### Results for crystals that contain barium: elastic constant C44, elastic constant C12 and maximum zone-centre phonon frequency without LO shift

The table below lists the elastic constant C44, elastic constant C12 and maximum zone-centre phonon frequency without LO shift of 14 crystals that contain barium, calculated with rigid-ion Morse in LAMMPS.

| crystal | structure | C44 (GPa) | C12 (GPa) | max. phonon at Γ, no LO shift (cm⁻¹) |
|---|---|---|---|---|
| BaSrZr2O6 | Fm-3m | 77.6 | 77.61 | 954.43 |
| Ba2Zr2Ge3O12 | R-3 | 65.0 | 147.05 | 874.75 |
| BaCaTi2O6 | Fm-3m | 126.8 | 126.85 | 847.43 |
| Ba6SiSnO10 | I-42m | 41.0 | 31.45 | 847.36 |
| Ba3ZrSn2O9 | P-3m1 | 96.7 | 97.70 | 844.49 |
| BaSr2Sn3O9 | P-3m1 | 92.2 | 92.96 | 828.82 |
| Ba4ZrSn3O12 | Im-3m | 93.5 | 95.17 | 817.30 |
| BaZrFe2O6 | R3 | 55.9 | 123.96 | 809.89 |
| BaCaGe2O6 | P4/mmm | 149.4 | 171.20 | 802.44 |
| BaCaSn2O6 | P4mm | 66.5 | 87.32 | 797.68 |
| Ba2TiSnO6 | Fm-3m | 113.2 | 117.86 | 797.37 |
| Ba2SrTi3O9 | P-3m1 | 77.0 | 104.05 | 759.93 |
| Ba2GeSnO6 | P4/mmm | 121.1 | 116.80 | 707.99 |
| BaCaTiO4 | I4mm | 26.3 | 77.42 | 688.76 |

Of all entries, BaSrZr2O6 shows the highest maximum zone-centre phonon frequency without LO shift and BaCaTiO4 the lowest, with values of 954.43 cm⁻¹ and 688.76 cm⁻¹. Here the maximum zone-centre phonon frequency without LO shift varies without clear regard to the elastic constant C12. Averaged over the 5 crystals that contain zirconium, the maximum zone-centre phonon frequency without LO shift is 860.17 cm⁻¹. For the remaining crystals the mean is 786.42 cm⁻¹.